Each row is one of 7 crystals that contain lithium. The columns give the minimum optical phonon frequency, maximum zone-centre phonon frequency without LO shift and Grüneisen parameter. These were calculated in UPET 0.3.1 with PET-OMAD-S.

```
crystal,min. optical phonon at Γ (cm⁻¹),"max. phonon at Γ, no LO shift (cm⁻¹)",Grüneisen parameter at 300 K
Li2MgIn (Heusler),144.54,330,1.448
Li2CuGe (F-43m),159.32,425,1.547
LiGa (Fd-3m),171.07,355,1.622
LiNO3 (R-3c),132.85,1384,1.676
LiCoSe2 (R-3m),154.64,269,1.670
LiGa2Pt (Heusler),137.70,344,1.951
LiAl2Pd (Heusler),192.19,421,1.754
```

The maximum zone-centre phonon frequency without LO shift and the Grüneisen parameter show no clear relation in this table.